# How crystals of three elements differ in mean nearest-neighbour distance and Fermi velocity

Here are 8 crystals of three elements, with their mean nearest-neighbour distance and Fermi velocity as calculated with PBE using VASP 6.6.1.

<table>
<tr><th>crystal</th><th>structure</th><th>mean nearest-neighbour distance (Å)</th><th>mean Fermi velocity (×10⁵ m/s)</th></tr>
<tr><td>LiEuO2</td><td>R-3m</td><td>1.9297</td><td>0.8</td></tr>
<tr><td>AuAsO2</td><td>P4mm</td><td>2.0888</td><td>2.9</td></tr>
<tr><td>CoPtTe2</td><td>R-3m</td><td>2.5308</td><td>3.0</td></tr>
<tr><td>CoCuSe2</td><td>P3m1</td><td>2.3265</td><td>3.4</td></tr>
<tr><td>CoAuC2</td><td>Amm2</td><td>1.7130</td><td>3.7</td></tr>
<tr><td>ZnSnBi2</td><td>R3m</td><td>2.8298</td><td>5.6</td></tr>
<tr><td>InAuSb2</td><td>P3m1</td><td>2.7429</td><td>5.9</td></tr>
<tr><td>GaAlSb2</td><td>C2/m</td><td>2.8607</td><td>9.7</td></tr>
</table>

GaAlSb2 tops the list for mean nearest-neighbour distance with 2.8607 Å, while CoAuC2 comes last with 1.7130 Å. Where the mean nearest-neighbour distance is larger, the Fermi velocity is mostly higher too. Not every pair fits. With a mean nearest-neighbour distance of 2.0888 Å, AuAsO2 is ahead of CoAuC2 at 1.7130 Å, but its Fermi velocity of 2.9 ×10⁵ m/s is lower than the 3.7 ×10⁵ m/s of CoAuC2. In mean nearest-neighbour distance, ZnSnBi2 and GaAlSb2 hardly differ (2.8298 Å and 2.8607 Å), yet the Fermi velocity of ZnSnBi2 is 5.6 ×10⁵ m/s while that of GaAlSb2 is 9.7 ×10⁵ m/s.